Effective electron mass and effective hole mass computed for a set of crystals that contain selenium

We ran r2SCAN+rVV10 calculations in VASP on 13 crystals that contain selenium and collected their effective electron mass and effective hole mass in the table below. The atomic positions and cell shapes used here were obtained earlier with PBE+D3(BJ). The mean atomic mass column is taken from the formula, not from any of the runs.

```
crystal      structure  electron mass (mₑ)  mean atomic mass (u)  hole mass (mₑ)
BiSbSe3             Cm               0.132                 113.5           0.356
Sn3Se4S2            Cm               0.302                  81.8           0.671
Ta2Se5            Pmmn               0.549                 108.1           0.862
SnSeS            P-3m1               0.327                  76.6           0.734
Hf2Se3S           P3m1               0.476                 104.3           0.271
Sn4Se3S5          P3m1               0.620                  72.7           0.756
Ga3InTe2Se2       P3m1               0.109                  92.1           0.181
In4Te2SeS         P3m1               0.073                 103.2           0.109
W2Se3S            P3m1               0.458                 106.1           0.722
BiSbSe3           C2/m               0.130                 113.5           0.225
GaIn3Se2S2        P3m1               0.135                  79.5           0.266
Pt2SeS3           P3m1               0.281                  94.2           1.084
GaInSeS          P-3m1               0.155                  73.9           0.281
```

Of all the entries, Sn4Se3S5 has the largest effective electron mass, at 0.620 mₑ, and In4Te2SeS has the smallest, at 0.073 mₑ. The effective electron mass and the effective hole mass mostly rise together here, with a few crystals out of step. For Hf2Se3S and Pt2SeS3 the rule breaks down. The effective electron mass is 0.476 mₑ for Hf2Se3S and 0.281 mₑ for Pt2SeS3, while the effective hole mass is 0.271 mₑ for Hf2Se3S and 1.084 mₑ for Pt2SeS3, so the effective hole mass of Hf2Se3S is smaller. Split the table in two: the 4 crystals that contain indium average 0.118 mₑ in effective electron mass, and the rest average 0.364 mₑ.